Crystals of space group R3m that contain selenium: maximum zone-centre phonon frequency without LO shift, density and volume per atom

We calculated the maximum zone-centre phonon frequency without LO shift, density and volume per atom of 10 crystals of space group R3m that contain selenium with PET-OMAD-S, using UPET. The results are given in the table.

| crystal | max. phonon at Γ, no LO shift (cm⁻¹) | density (g/cm³) | volume per atom (Å³) |
|---|---|---|---|
| ZnGeSeC | 564.9 | 5.8 | 16.270 |
| BePb3SeS3 | 409.5 | 6.1 | 27.447 |
| MgZnSe2 | 288.6 | 4.2 | 24.223 |
| Zn2Cd6Se5S3 | 257.8 | 6.6 | 20.299 |
| CdHgSeS | 255.7 | 6.6 | 26.702 |
| ZrAgTeSe | 231.8 | 7.4 | 22.896 |
| Zn3Cd3HgSe7 | 227.7 | 5.9 | 25.692 |
| ZnHg2PbSe4 | 201.9 | 7.1 | 29.028 |
| AgSbTeSe | 152.9 | 7.3 | 24.756 |
| HgPbTeSe | 147.7 | 6.9 | 36.917 |

In general, a higher maximum zone-centre phonon frequency without LO shift goes with a lower density, with some exceptions. Compare ZrAgTeSe and HgPbTeSe. The maximum zone-centre phonon frequency without LO shift is 231.8 cm⁻¹ for ZrAgTeSe and 147.7 cm⁻¹ for HgPbTeSe. The density of ZrAgTeSe, 7.4 g/cm³, is nevertheless higher than that of HgPbTeSe, 6.9 g/cm³. Zn2Cd6Se5S3 and Zn3Cd3HgSe7 are also an exception. Zn2Cd6Se5S3 has the higher maximum zone-centre phonon frequency without LO shift (257.8 cm⁻¹ against 227.7 cm⁻¹), yet its density is higher (6.6 g/cm³ against 5.9 g/cm³).